# Computed surface energy and mean nearest-neighbour distance for films that contain tantalum

Listed below are 8 films that contain tantalum together with their surface energy and mean nearest-neighbour distance. These values were obtained from PBEsol calculations in Quantum ESPRESSO 7.5.

| crystal | crystal structure | film | surface energy (J/m²) | mean nearest-neighbour distance (Å) |
|---|---|---|---|---|
| TaMo(100) | Cmmm | 9.6 Å | 3.6 | 2.668 |
| Ta2V(110) | I4/mmm | 6.7 Å | 2.6 | 2.643 |
| HfTa2Si6(001) | C222 | 6.6 Å | 2.6 | 2.577 |
| TaAs2(001) | C2/m | 13.5 Å | 2.1 | 2.567 |
| Ta3Si4Ge2(001) | C222 | 13.2 Å | 2.6 | 2.560 |
| Ta2MoSi6(001) | C222 | 6.5 Å | 2.5 | 2.555 |
| Ta2CN(11-20) | P3m1 | 6.5 Å | 1.8 | 1.994 |
| TaCrO4(010) | Cmmm | 13.1 Å | 0.7 | 1.940 |

The highest surface energy in the table belongs to TaMo(100) (3.6 J/m²). The lowest belongs to TaCrO4(010) (0.7 J/m²). As a rule, though not without exceptions, the crystals with the larger mean nearest-neighbour distance are also those with the higher surface energy. The tendency is not followed by TaAs2(001) and Ta3Si4Ge2(001). Here TaAs2(001) has the larger mean nearest-neighbour distance, 2.567 Å compared with 2.560 Å, while its surface energy of 2.1 J/m² is lower than the value of 2.6 J/m² for Ta3Si4Ge2(001).